**Calculated maximum atomic spin moment and band gap of crystals that contain oxygen**

I calculated the maximum atomic spin moment and band gap of 14 crystals that contain oxygen with HSE06 in VASP and list the results in the table below. All structures were relaxed with PBEsol prior to the calculations reported here.

```
crystal	structure	max. spin moment of an atom (μB)	band gap (eV)
FeO	zinc blende	3.798	0.000
CeBiS2O	P4/nmm	0.803	0.000
KVTeO	Pmm2	2.198	0.000
LiFePO4	Pnma	3.700	4.063
Na6Mn2AsPC2O14	Pm	4.596	3.915
Ba2NiWO6	Fm-3m	1.743	3.909
CsRe2O6	Fd-3m	1.323	0.000
LaCrO3	R-3c	2.801	4.484
EuO	R3m	6.622	1.115
MnSeO4	Cmcm	4.577	2.311
KCr3O8	C2/m	2.727	2.359
Sr3VMnO8	R3m	1.783	3.439
Li2NiW2O8	P-1	1.723	4.045
NdH3C3O6	R3m	2.840	0.000
```

I find the largest maximum atomic spin moment for EuO and the smallest for CeBiS2O, at 6.622 μB and 0.803 μB respectively. In these data, knowing the band gap of a crystal says little about its maximum atomic spin moment. Although the band gap of Na6Mn2AsPC2O14 (3.915 eV) is close to that of Ba2NiWO6 (3.909 eV), their maximum atomic spin moments differ markedly, at 4.596 μB and 1.743 μB.